Calculated outward shift of the neighbours and defect formation energy of titanium vacancies in crystals that contain nitrogen

For 15 titanium vacancies in crystals that contain nitrogen, this entry gives outward shift of the neighbours and defect formation energy as obtained from SevenNet-l3i5 calculations in SevenNet 0.13.0.

```
crystal     crystal structure                                                               defect  mean outward shift of neighbours (Å)  defect formation energy (eV)
Hf2Ti2C3N                R-3m                                         Ti vacancy, cell of 31 atoms                                 0.078                          7.42
Ti2CN                   P-3m1                   Ti vacancy (next to 3 C and 3 N), cell of 47 atoms                                 0.097                          6.08
Ti3CN2                   Immm                           Ti vacancy (site 1 of 2), cell of 29 atoms                                 0.081                          4.89
Ti4CN3                   Cmmm                   Ti vacancy (next to 1 C and 5 N), cell of 31 atoms                                 0.088                          4.50
Ti2NbCN2                 Amm2                           Ti vacancy (site 1 of 4), cell of 23 atoms                                 0.083                          4.12
Hf2TiNb3N6               P3m1                                         Ti vacancy, cell of 47 atoms                                 0.080                          3.64
Zr2Ti2CN3                 R3m                           Ti vacancy (next to 6 N), cell of 31 atoms                                 0.111                          3.63
ZrHfTiN3                 P3m1                                         Ti vacancy, cell of 23 atoms                                 0.113                          3.35
ZrTiN2                   Pmmn                                         Ti vacancy, cell of 31 atoms                                 0.099                          3.28
HfTi2N3                  P2/m                           Ti vacancy (site 1 of 3), cell of 23 atoms                                 0.102                          2.78
ZrTi7N4                  Amm2                           Ti vacancy (site 2 of 4), cell of 23 atoms                                 0.145                          2.76
TiGa3N4                 Pm-3m                                         Ti vacancy, cell of 31 atoms                                 0.133                          2.64
HfTiN2                 P4/mmm  Ti vacancy, +2% biaxial strain in the (001) plane, cell of 31 atoms                                 0.116                          2.40
Hf3TiN4                 Pm-3m                                         Ti vacancy, cell of 31 atoms                                 0.116                          1.87
Ti2N                 P4_2/mnm                                         Ti vacancy, cell of 23 atoms                                 0.139                          0.83
```

Crystals with a higher defect formation energy tend to have a smaller outward shift of the neighbours. Against the trend, the Ti vacancy in Ti2CN combines a higher defect formation energy than the Ti vacancy in Hf2TiNb3N6 (6.08 eV versus 3.64 eV) with a larger outward shift of the neighbours (0.097 Å versus 0.080 Å). Close in defect formation energy at 2.78 eV and 2.76 eV, the Ti vacancy in HfTi2N3 and the Ti vacancy in ZrTi7N4 stand well apart in outward shift of the neighbours, at 0.102 Å and 0.145 Å. The Ti vacancy in Hf2Ti2C3N shows the highest defect formation energy in the table (7.42 eV), while the Ti vacancy in Ti2N shows the lowest (0.83 eV).

Defect energies are given for neutral defects, with atoms exchanged with the pure elements.